Calculated maximum atomic spin moment and density for crystals of space group Cmmm that contain cobalt

This table lists the maximum atomic spin moment and density of 12 crystals of space group Cmmm that contain cobalt, calculated with PBEsol in VASP 6.6.1.

| crystal | max. spin moment of an atom (μB) | density (g/cm³) |
|---|---|---|
| Fe5Co | 2.5 | 8.54 |
| Fe3Co | 2.4 | 8.59 |
| Fe2CoNi2Pt3 | 3.0 | 14.41 |
| BaCo3O4 | 1.4 | 5.48 |
| CoRu | 1.6 | 10.76 |
| Mn3GaCo4 | 2.7 | 8.76 |
| FeCo | 2.5 | 8.76 |
| Fe2CoSn3 | 1.5 | 8.69 |
| Mn3Co2Ni | 3.1 | 8.30 |
| CoAg3 | 1.8 | 10.36 |
| LaCoNi4 | 1.3 | 8.73 |
| AlFeCo2 | 2.7 | 7.47 |

Within the present data, the maximum atomic spin moment gives little indication of the density. Values of the maximum atomic spin moment lie between 1.3 μB, for LaCoNi4, and 3.1 μB, for Mn3Co2Ni.